## Density and volume per atom for a set of crystals of space group P2/m

Below are 9 crystals of space group P2/m. Their density and volume per atom come from r2SCAN calculations run in VASP. Unlike the other columns, the mean atomic mass comes from the formula, not from the calculations.

```
crystal    mean atomic mass (u)  density (g/cm³)  volume per atom (Å³)
HfSi2SnO8                    40             6.68                  9.98
InCu7O4                      52             6.09                 14.16
Zr6HfTiN8                    55             7.85                 11.71
Al5Cu2Ru3                    57             7.15                 13.13
WMo3N4                       66            10.92                 10.03
Si3Pb                        73             5.01                 24.15
In4Cu7Au                     92             9.98                 15.26
Nb2NiPt                     110            11.99                 15.22
WSnTe4                      135             7.33                 30.68
```

The volume per atom is largest for WSnTe4 (30.68 Å³) and smallest for HfSi2SnO8 (9.98 Å³). As a tendency, the crystals with the higher mean atomic masses are also those with the larger volumes per atom, with some exceptions. This does not hold for WMo3N4 against InCu7O4. With 66 u its mean atomic mass is higher than the 52 u of InCu7O4, but its volume per atom is smaller: 10.03 Å³ compared with 14.16 Å³.